For 11 crystals of three elements, the table gives the density and density of states near the Fermi level as calculated with AM05 in VASP 6.6.1.

| crystal | density (g/cm³) | DOS within 0.2 eV of the Fermi level (states/eV per atom) |
|---|---|---|
| Zr3HfC4 (Pm-3m) | 8.27 | 0.13 |
| CoPtSi2 (Pmc2_1) | 9.93 | 0.23 |
| TiWC2 (R-3m) | 10.64 | 0.31 |
| TaSiC2 (P6_3mc) | 7.96 | 0.34 |
| BaCaO2 (R-3m) | 3.46 | 0.36 |
| InCuSn (I4mm) | 8.16 | 0.42 |
| Pd3Pb2Se2 (R-3m) | 10.14 | 0.43 |
| TaCrN2 (P4/mmm) | 11.24 | 0.43 |
| ZrVN2 (P-6m2) | 7.06 | 0.49 |
| TaCo2Mo (Cmmm) | 12.61 | 0.93 |
| NaVS2 (P-3m1) | 3.24 | 1.06 |

Knowing the density of a crystal here says little about its density of states near the Fermi level. The mean density is 10.60 g/cm³ among the 3 crystals that contain tantalum and 7.61 g/cm³ among the others.